Below are the band gap, ionisation energy and electron affinity for 7 single layers. All values come from r2SCAN calculations that I ran in the unnamed code. The crystal structures were relaxed beforehand with r2SCAN+rVV10.

| crystal | band gap (eV) | ionisation energy (eV) | electron affinity (eV) |
|---|---|---|---|
| MoO3 | 2.212 | 8.86 | 6.6 |
| ZnMoO4 | 3.357 | 7.96 | 4.6 |
| CoMoTeO6 | 1.658 | 6.48 | 4.8 |
| ScInTe3 | 0.849 | 5.43 | 4.6 |
| Bi4Sb2Te8S | 0.959 | 5.32 | 4.4 |
| PbO | 2.791 | 4.84 | 2.0 |
| CrH2O2 | 1.150 | 2.86 | 1.7 |

The electron affinity ranges from 1.7 eV for CrH2O2 to 6.6 eV for MoO3. I see a tendency for the ionisation energy to follow the electron affinity: where the electron affinity is larger, the ionisation energy is mostly higher too. An example against the trend: CoMoTeO6 has a larger electron affinity than ZnMoO4, 4.8 eV compared with 4.6 eV, and still a lower ionisation energy, 6.48 eV compared with 7.96 eV. Averaged over the 3 crystals that contain molybdenum, the electron affinity is 5.3 eV, against 3.2 eV for the rest.